For 12 sheets that contain oxygen, the table gives the band gap, effective electron mass and ionisation energy as calculated with PBE+D3(BJ). The calculations were run in GPAW 26.7.0.

```
crystal           form  band gap (eV)  electron mass (mₑ)  ionisation energy (eV)
ZrHfO4    single layer            4.5               1.445                     7.8
SbPO4     single layer            4.4               1.737                     6.7
CdMoTeO6  single layer            3.2               1.114                     8.1
TeO2      single layer            2.6               0.521                     6.0
InBrO         2 layers            2.2               0.296                     7.2
SI2O6     single layer            2.1               0.388                     7.4
Ge2CO2        2 layers            1.5               0.299                     7.4
PtO2          2 layers            1.5               1.108                     6.9
WMoO4     single layer            1.2               0.438                     6.6
Ti2CO2        3 layers            0.9               0.468                     6.7
NiO2          4 layers            0.9               0.847                     7.9
CuH2SO5   single layer            0.6               5.330                     6.8
```

Comparing the effective electron mass with the band gap, there is no clear relation between them for this set of crystals. With effective electron masses of 1.114 mₑ and 1.108 mₑ, CdMoTeO6 and PtO2 hardly differ in this respect. In band gap, though, they are clearly apart: 3.2 eV for CdMoTeO6 and 1.5 eV for PtO2.